## Crystals that contain bismuth: calculated band gap and density

The table below lists the band gap and density of 7 crystals that contain bismuth, all calculated with HSE06+D3 in VASP.

```
crystal             band gap (eV)  density (g/cm³)
BiSb3S8 (Cm)                 1.73            4.751
BiSbS4 (Cm)                  1.72            5.275
InBiS3 (R3m)                 1.86            5.728
Bi2Se2S (R-3m)               0.90            7.191
Bi4P2Se3 (P-3m1)             0.72            7.794
InBi3S6 (R3m)                1.60            6.099
BiSb5Te3Se4S2 (P1)           1.15            6.042
```

The highest density in the table belongs to Bi4P2Se3, at 7.794 g/cm³, and the lowest to BiSb3S8, at 4.751 g/cm³. On the whole, crystals with a higher density have a smaller band gap, though there are exceptions. One exception is InBiS3 compared with BiSb3S8. Although the density of InBiS3 is higher, at 5.728 g/cm³ against 4.751 g/cm³, its band gap of 1.86 eV is larger than the 1.73 eV of BiSb3S8. Averaged over the 3 crystals that contain selenium, the density comes to 7.009 g/cm³. For the remaining crystals the mean is 5.463 g/cm³.